This table gives calculated values of the density and maximum zone-centre phonon frequency without LO shift for 11 crystals of two elements, with every calculation done in UPET at the PET-OMat-S level.

<table>
<tr><th>crystal</th><th>density (g/cm³)</th><th>max. phonon at Γ, no LO shift (cm⁻¹)</th></tr>
<tr><td>HfO2 (P4_2/mnm)</td><td>9.2</td><td>774</td></tr>
<tr><td>TiF2 (fluorite)</td><td>4.1</td><td>326</td></tr>
<tr><td>CuRu3 (P-6m2)</td><td>11.3</td><td>284</td></tr>
<tr><td>W4Mo3 (C2/m)</td><td>15.2</td><td>241</td></tr>
<tr><td>Al2Au (antifluorite)</td><td>7.5</td><td>232</td></tr>
<tr><td>NiRu3 (Pmmm)</td><td>11.5</td><td>225</td></tr>
<tr><td>Cu4Ag3 (I4/mmm)</td><td>9.5</td><td>220</td></tr>
<tr><td>TiGe3 (I4/mmm)</td><td>6.4</td><td>208</td></tr>
<tr><td>Pd2Ir7 (P-31m)</td><td>19.6</td><td>197</td></tr>
<tr><td>NaTl (Fd-3m)</td><td>6.7</td><td>145</td></tr>
<tr><td>PbSe (NiAs type)</td><td>7.8</td><td>144</td></tr>
</table>

In this table, the maximum zone-centre phonon frequency without LO shift and the density do not seem to be related in any clear way. The maximum zone-centre phonon frequency without LO shift ranges from 144 cm⁻¹ for PbSe, which has the lowest maximum zone-centre phonon frequency without LO shift, up to 774 cm⁻¹ for HfO2, which has the highest maximum zone-centre phonon frequency without LO shift.